### Calculated values of density of states near the Fermi level and formation energy across crystals of space group P3m1 that contain carbon

Using r2SCAN as implemented in VASP, we computed the density of states near the Fermi level and formation energy of 9 crystals of space group P3m1 that contain carbon. The table below summarizes these values. The column for mean atomic mass is derived from each formula and does not depend on the calculations.

| crystal | DOS within 0.2 eV of the Fermi level (states/eV per atom) | mean atomic mass (u) | formation energy (eV/atom) |
|---|---|---|---|
| Si3Sn2C3 | 0.3 | 44.7 | 1.183 |
| Si3Ge4C | 0.1 | 48.3 | 0.326 |
| TaSi3Ge2C2 | 0.3 | 54.3 | 0.227 |
| ZrSi3Ge2C2 | 0.2 | 43.1 | 0.117 |
| TaSi4C5 | 0.3 | 35.3 | −0.179 |
| Zr2TaSiC4 | 0.4 | 54.9 | −0.189 |
| TiMoC | 0.5 | 51.9 | −0.556 |
| TaNbVC3 | 0.4 | 60.1 | −0.640 |
| HfMo2CN2 | 0.5 | 68.4 | −0.652 |

In general, the density of states near the Fermi level is lower where the formation energy is higher, although the trend is not strict. Compare Si3Sn2C3 with ZrSi3Ge2C2. The formation energy is higher for Si3Sn2C3 (1.183 eV/atom against 0.117 eV/atom), but the density of states near the Fermi level of Si3Sn2C3 is higher (0.3 states/eV per atom against 0.2 states/eV per atom). The highest formation energy in the table belongs to Si3Sn2C3 (1.183 eV/atom), and the lowest belongs to HfMo2CN2 (−0.652 eV/atom). The 6 crystals that contain silicon have a mean formation energy of 0.248 eV/atom, while the others average −0.616 eV/atom.